Here you find 14 point defects in crystals that contain zinc with their gap between filled and empty levels and maximum atomic spin moment, all calculated with HSE06 using VASP. I took crystal structures that had already been relaxed with PBE.

```
crystal	crystal structure	defect	gap between filled and empty levels (eV)	max. spin moment of an atom (μB)
MnZn5Se6	Pmm2	Te-doped, cell of 24 atoms	1.610	4.456
ZnSe	wurtzite	12.5% Fe, +2% biaxial strain in the (0001) plane	2.097	3.566
Mg3ZnF8	Pmmm	Ag-doped, cell of 36 atoms	2.251	0.689
MgZn2O3	P3m1	Zn vacancy (site 2 of 2), +0.75% biaxial strain in the (0001) plane, cell of 23 atoms	0.390	0.517
ZnSiO3	Imm2	Zn vacancy, cell of 29 atoms	0.061	0.431
ZnAl2O4	spinel	Zn vacancy, cell of 27 atoms	1.063	0.422
Mg3ZnO4	P-42m	Zn vacancy, −1% biaxial strain in the (001) plane, cell of 31 atoms	0.208	0.385
Zn2SeS	P3m1	As-doped, +1% biaxial strain in the (0001) plane, cell of 36 atoms	0.330	0.219
MgZnO2	R-3m	Zn vacancy, −1.6% biaxial strain in the (0001) plane, cell of 27 atoms	0.000	0.192
MgZnSeS	P3m1	H interstitial, cell of 37 atoms	0.574	0.187
ZnCdTe2	P3m1	Tl-doped, cell of 36 atoms	0.000	0.166
MgZnCd2Te4	I-4	Au-doped, cell of 32 atoms	0.159	0.146
ZnGa2Se4	I-4	10% Ge, +3% biaxial strain in the (001) plane	0.296	0.118
ZnHgTeSe	R3m	In-doped, cell of 28 atoms	0.000	0.090
```

- A larger gap between filled and empty levels tends to come with a larger maximum atomic spin moment here, although the pattern is not strict.
- Not every pair fits. The maximum atomic spin moment of the H interstitial in MgZnSeS is smaller than that of the Zn vacancy in ZnSiO3 (0.187 μB against 0.431 μB), although the gap between filled and empty levels of the H interstitial in MgZnSeS is larger (0.574 eV against 0.061 eV).
- I also find an exception in ZnGa2Se4 with 10% Ge and the Zn vacancy in MgZnO2. With a larger gap between filled and empty levels than the Zn vacancy in MgZnO2 (0.296 eV versus 0.000 eV), ZnGa2Se4 with 10% Ge still has a smaller maximum atomic spin moment, 0.118 μB versus 0.192 μB.
- Averaged over the 3 crystals that contain tellurium, the gap between filled and empty levels is 0.053 eV, against 0.807 eV for the rest.